Using Quantum ESPRESSO 7.5, PBEsol calculations were carried out for 14 crystals of space group Pm. The table holds their calculated density of states near the Fermi level, density and volume per atom.

| crystal | DOS within 0.2 eV of the Fermi level (states/eV per atom) | density (g/cm³) | volume per atom (Å³) |
|---|---|---|---|
| HfTiW2Si4 | 0.345 | 9.9 | 14.86 |
| NbMo2CN2 | 0.420 | 8.3 | 10.89 |
| Co2Ni2Si3Ge | 0.337 | 6.8 | 11.90 |
| CoNi3SiGe3 | 0.300 | 7.9 | 12.65 |
| Pt4Si3Ge | 0.234 | 12.8 | 15.17 |
| Ni3Pt3SiGe2 | 0.259 | 13.0 | 13.26 |
| NbCrB7C | 0.137 | 4.9 | 7.93 |
| NiAgPt2Si4 | 0.322 | 9.6 | 14.51 |
| Si4GeC3 | 0.134 | 3.7 | 12.46 |
| NaAuH2O2 | 0.113 | 6.5 | 10.80 |
| CoPtIr2Si4 | 0.262 | 11.4 | 13.65 |
| HfTiV2Si4 | 0.638 | 6.4 | 14.25 |
| Pt2Ir2Si3Ge | 0.138 | 13.1 | 14.77 |
| CrFeB7C | 0.368 | 4.6 | 7.03 |

The density was highest for Pt2Ir2Si3Ge, with 13.1 g/cm³, and lowest for Si4GeC3, with 3.7 g/cm³. Crystals with a larger volume per atom mostly had a higher density as well. An exception appeared between HfTiV2Si4 and NbMo2CN2. The volume per atom was 14.25 Å³ for HfTiV2Si4 and 10.89 Å³ for NbMo2CN2, but the density was 6.4 g/cm³ and 8.3 g/cm³, so the density of HfTiV2Si4 was lower. The relation used was density = mean atomic mass / volume per atom, with mass in u and volume in Å³, and a factor of 1.6605 for conversion to g/cm³. CoNi3SiGe3 and Si4GeC3 had nearly the same volume per atom (12.65 Å³ and 12.46 Å³) but clearly different densities (7.9 g/cm³ and 3.7 g/cm³).